Below are calculated volume per atom, Poisson's ratio, band gap and elastic constant C12 for 14 crystals that contain aluminium. The calculations used LDA and ran in VASP.

| crystal | structure | volume per atom (Å³) | Poisson's ratio | band gap (eV) | C12 (GPa) |
|---|---|---|---|---|---|
| Al3RhN | Pm-3m | 11.82 | 0.362 | 0.00 | 165 |
| YAlO3 | R-3 | 10.93 | 0.329 | 4.71 | 170 |
| HfAl3 | Cu3Au type | 16.29 | 0.242 | 0.00 | 76 |
| AlCuO2 | P6_3/mmc | 9.66 | 0.306 | 2.18 | 82 |
| AlBAs2 | R3m | 17.83 | 0.232 | 0.33 | 45 |
| ScAl2GaO6 | R3 | 9.35 | 0.292 | 4.67 | 187 |
| AlPd | CsCl type | 13.79 | 0.357 | 0.00 | 164 |
| TiAlCu | half-Heusler | 15.40 | 0.281 | 0.00 | 85 |
| Sc3AlSi | Pm-3m | 23.23 | 0.240 | 0.00 | 8 |
| AlIn3O6 | R3 | 11.27 | 0.313 | 1.91 | 168 |
| TaAlO4 | I-4m2 | 11.25 | 0.336 | 2.23 | 125 |
| AlAs | zinc blende | 22.48 | 0.271 | 1.32 | 57 |
| Al3Ga3As5P | P3m1 | 21.88 | 0.260 | 1.03 | 48 |
| NaAlGe | half-Heusler | 20.30 | 0.216 | 0.28 | 23 |

At the top for elastic constant C12 stands ScAl2GaO6, with 187 GPa. At the bottom stands Sc3AlSi, with 8 GPa. As a rule, the volume per atom goes down as the elastic constant C12 goes up. It is a tendency, not a law. Al3RhN and AlCuO2 go against the trend. The elastic constant C12 is 165 GPa for Al3RhN and 82 GPa for AlCuO2. But the volume per atom is 11.82 Å³ for Al3RhN and 9.66 Å³ for AlCuO2, so it is larger for Al3RhN. The 5 crystals that contain oxygen have a mean elastic constant C12 of 146 GPa. The others average 75 GPa.